**Calculated minimum direct gaps of crystals that contain silicon**

The values of minimum direct gaps in this table are calculated, not measured. They come from revPBE runs in PySCF for 6 crystals that contain silicon. The crystal structures had been relaxed with PBE before these calculations. The mean atomic mass needs no calculation. The formula fixes it.

```
crystal          mean atomic mass (u)  minimum direct gap (eV)
SiSnC2 (P6_3mc)                  42.7                      2.5
SiSnC2 (P-4m2)                   42.7                      2.2
Si7Ge5 (P3m1)                    46.6                      0.7
SiGe (P3m1)                      50.4                      0.7
Si4Sn (R-3m)                     46.2                      0.3
SiGe3 (P3m1)                     61.5                      0.2
```

Of all entries, SiSnC2 (P6_3mc) shows the largest minimum direct gap (2.5 eV). The smallest minimum direct gap belongs to SiGe3 (0.2 eV). In this table, the minimum direct gap tends to be smaller where the mean atomic mass is higher.

SiGe and Si4Sn do not fit the tendency. The mean atomic mass is 50.4 u for SiGe and 46.2 u for Si4Sn. The minimum direct gap is 0.7 eV for SiGe and 0.3 eV for Si4Sn, so the minimum direct gap of SiGe is larger. Split the table into the 3 crystals that contain tin and the rest. The mean minimum direct gap is 1.7 eV for the first group and 0.5 eV for the second.